For 14 crystals that contain oxygen, the net spin moment per atom and degree of spin polarisation near the Fermi level were calculated at the PBE+U level using VASP 6.6.1. The results are collected in the following table. Before the calculations, each structure was relaxed using PBE.

```
crystal	net moment per atom (μB)	degree of spin polarisation (%)
MoGeO4 (Cmmm)	0.19	0.36
Sr3Ni2O5 (Immm)	0.20	7.84
MnO (P4_2/mmc)	2.09	22.19
Mn3Co2O5 (R-3m)	1.97	37.61
GaCuO2 (P3m1)	0.03	47.00
SrCaCr2O4 (I4/mmm)	1.00	50.59
SrCaCo2O4 (I4/mmm)	0.68	66.40
TiIn3O6 (R3)	0.06	66.65
VAuO2 (R-3m)	0.27	88.44
LaNi2BO6 (R32)	0.20	92.50
Ti2NbO6 (P-3m1)	0.11	99.00
Mn3Cu2O5 (R-3m)	1.30	100.00
La2MgMoO6 (R-3)	0.20	100.00
La2MgCrO6 (R-3)	0.20	100.00
```

Knowing the net spin moment per atom of a crystal in this table says little about its degree of spin polarisation near the Fermi level. Split the table into the 3 crystals that contain lanthanum and the rest. The mean degree of spin polarisation near the Fermi level is 97.50 % for the first group and 53.28 % for the second.